We calculated the minimum direct gap, density and volume per atom of 11 crystals of space group C2 with r2SCAN, using the unnamed plane-wave code, and collected the results in the table below. No calculation was needed for the mean atomic mass. It is fixed by each formula.

| crystal | mean atomic mass (u) | minimum direct gap (eV) | density (g/cm³) | volume per atom (Å³) |
|---|---|---|---|---|
| SiO2 | 20 | 6.528 | 1.95 | 17.02 |
| Si2GeCO8 | 22 | 5.530 | 3.18 | 11.69 |
| InPSe2S2 | 61 | 2.466 | 3.77 | 26.99 |
| YAlSi2O7 | 26 | 5.667 | 3.93 | 10.92 |
| ScInSi2O7 | 30 | 4.313 | 4.21 | 11.76 |
| Al3Ga2Sb5 | 83 | 1.355 | 4.71 | 29.22 |
| ZnCu2SiSe2S2 | 55 | 1.238 | 4.73 | 19.43 |
| Si5Ge6Pb | 65 | 0.750 | 4.78 | 22.69 |
| Rb2Ag2SiGeO6 | 49 | 2.001 | 5.01 | 16.11 |
| Ga2Cu2Se3S | 67 | 0.735 | 5.30 | 20.96 |
| CdHg2Te3 | 149 | 1.200 | 7.53 | 32.93 |

Ordering the crystals by rising density puts them roughly in order of falling minimum direct gap. Rb2Ag2SiGeO6 and ZnCu2SiSe2S2 are an exception. Rb2Ag2SiGeO6 has a higher density than ZnCu2SiSe2S2 (5.01 g/cm³ and 4.73 g/cm³), but a larger minimum direct gap (2.001 eV and 1.238 eV).

Whether every one of these crystals can actually be made is beyond what these calculations show. Some exist only on paper.